A survey of crystals that contain barium by calculated formation energy and elastic constant C11

In what follows, 6 crystals that contain barium are compared by their formation energy and elastic constant C11, all calculated with LDA in Quantum ESPRESSO 7.5.

| crystal | structure | formation energy (eV/atom) | C11 (GPa) |
|---|---|---|---|
| BaZrO3 | cubic perovskite | -3.679 | 349.92 |
| Ba2TaAlO6 | Fm-3m | -3.419 | 301.38 |
| BaTaO3 | cubic perovskite | -3.293 | 419.47 |
| BaHF | half-Heusler | -2.351 | 79.41 |
| Ba2AsCl | R-3m | -1.798 | 65.08 |
| BaLiH3 | cubic perovskite | -0.680 | 101.50 |

Broadly, the formation energy and the elastic constant C11 move in opposite directions, with some exceptions. Against this tendency, BaTaO3 has a higher formation energy than BaZrO3 (-3.293 eV/atom against -3.679 eV/atom) but a higher elastic constant C11 (419.47 GPa against 349.92 GPa). Of the crystals listed, BaLiH3 has the highest formation energy, -0.680 eV/atom, and BaZrO3 the lowest, -3.679 eV/atom.